Calculated values of volume per atom, effective electron mass and density across crystals that contain oxygen

For 11 crystals that contain oxygen, the table reports the volume per atom, effective electron mass and density. All entries come from PBE calculations that we run in VASP 6.6.1.

```
crystal      structure  volume per atom (Å³)  electron mass (mₑ)  density (g/cm³)
Ba3Nb2PbO9       P-3m1                 16.41                1.45            6.401
Sr3GaPO7        P6_3mc                 16.63                0.46            3.958
KAs2HO6         P2_1/c                 14.24                0.56            3.334
Hf2SiGeO8        I-4m2                 11.41                0.56            7.100
Ba2LaTaO6         Amm2                 18.41                0.94            6.228
LaTaGe2O8        I-4m2                 13.14                0.41            6.246
BaNb2Bi2O11       R-3m                 18.03                0.35            5.278
WGeO5             I4mm                 16.55                1.14            4.823
SrMoGeO6          P312                 13.82                0.81            4.701
ZrWO5             I4mm                 19.93                0.44            4.227
ZnH2SeO5          C2/c                 11.32                0.49            3.688
```

Ba3Nb2PbO9 has the largest effective electron mass in the table (1.45 mₑ), and BaNb2Bi2O11 has the smallest effective electron mass (0.35 mₑ). We find no clear trend linking the density to the effective electron mass across these crystals. We split the table into the 3 crystals that contain barium and the others. Their mean effective electron mass is 0.91 mₑ and 0.61 mₑ, respectively.